Computed formation energy, mean nearest-neighbour distance and density of crystals of space group Cmmm

For 9 crystals of space group Cmmm, the formation energy, mean nearest-neighbour distance and density given here were computed with PET-OMat-S, using UPET. The mean atomic mass needs no calculation of this kind, since it is fixed by the formula of each crystal.

| crystal | mean atomic mass (u) | formation energy (eV/atom) | mean nearest-neighbour distance (Å) | density (g/cm³) |
|---|---|---|---|---|
| TiSnS4 | 49.14 | -0.6794 | 2.455 | 3.7 |
| ZrVSi2 | 49.58 | -0.3458 | 2.552 | 5.3 |
| HfGe3Sn2S9 | 61.49 | -0.1412 | 2.532 | 3.9 |
| Al3RhRu2 | 64.33 | -0.8065 | 2.588 | 7.9 |
| CuRh | 83.23 | 0.1472 | 2.584 | 10.3 |
| NiAg7 | 101.72 | 0.0871 | 2.847 | 10.0 |
| AlAu | 111.98 | -0.2912 | 2.674 | 10.8 |
| NbRe | 139.56 | -0.1453 | 2.768 | 14.1 |
| Y2AlGaPt8 | 152.93 | -0.9283 | 2.662 | 14.1 |

- The highest formation energy in the set belongs to CuRh (0.1472 eV/atom), and the lowest belongs to Y2AlGaPt8 (-0.9283 eV/atom).
- Plotted against each other, the formation energy and the mean nearest-neighbour distance of these crystals scatter without a clear trend.
- A mean formation energy of -0.6753 eV/atom is found for the 3 crystals that contain aluminium, compared with -0.1796 eV/atom for all other entries.